Calculated net spin moments per atom of crystals that contain nitrogen

For 7 crystals that contain nitrogen, I calculated the net spin moments per atom with HSE03, using VASP. The values are collected below. The crystal structures had been relaxed with PBEsol before these calculations. Note that the mean atomic mass column comes from the chemical formula, not from the calculations.

| crystal | mean atomic mass (u) | net moment per atom (μB) |
|---|---|---|
| Ti4Cr3N7 (C2/m) | 31.8 | 0.45 |
| FeN (I4/mmm) | 34.9 | 0.00 |
| Hf4Cr3N7 (C2/m) | 69.1 | 0.57 |
| Fe3PdN (Pm-3m) | 57.6 | 1.80 |
| Fe3RhN (Pm-3m) | 56.9 | 2.00 |
| CrN (I4/mmm) | 33.0 | 0.00 |
| Zr4Cr3N7 (C2/m) | 44.2 | 0.57 |

As a rule, though not without exceptions, a larger net spin moment per atom goes together with a higher mean atomic mass in this table. One departure from the trend: Fe3RhN has a larger net spin moment per atom than Hf4Cr3N7 (2.00 μB versus 0.57 μB), while its mean atomic mass is lower (56.9 u versus 69.1 u). Of the crystals listed, 4 contain chromium. Their mean net spin moment per atom is 0.40 μB, while the others have a mean of 1.27 μB.